## Electron affinity and band gap for single layers

Below are 12 single layers with their electron affinity and band gap. All values come from r2SCAN+rVV10 calculations run in VASP. The crystal structures were relaxed beforehand with PBEsol.

| crystal | electron affinity (eV) | band gap (eV) |
|---|---|---|
| HfPtS4 | 4.852 | 1.51 |
| ZrTi2S6 | 5.696 | 0.50 |
| HfPtSe4 | 4.622 | 0.83 |
| GeS | 3.165 | 1.54 |
| ZrS3 | 4.820 | 1.43 |
| TaNbPdS6 | 5.822 | 0.00 |
| Mn2AsPO6 | 2.997 | 1.90 |
| CdCl2 | 3.560 | 4.75 |
| WMoTe4 | 3.659 | 1.29 |
| ZnTe | 4.053 | 1.27 |
| BiSb3Te6 | 4.197 | 0.98 |
| TaReS4 | 4.444 | 1.45 |

Across the table the electron affinity ranges from 2.997 eV for Mn2AsPO6 to 5.822 eV for TaNbPdS6. The electron affinity mostly runs against the band gap. A crystal whose band gap is larger usually has a smaller electron affinity. HfPtS4 goes against this tendency. Its band gap is larger than that of ZnTe (1.51 eV against 1.27 eV), yet its electron affinity is larger (4.852 eV against 4.053 eV). Likewise, ZrS3 has a larger band gap than BiSb3Te6 (1.43 eV against 0.98 eV) but an electron affinity that is larger (4.820 eV against 4.197 eV). Crystals that contain sulfur (6 of them) average 4.800 eV in electron affinity, compared with 3.848 eV for the remaining entries.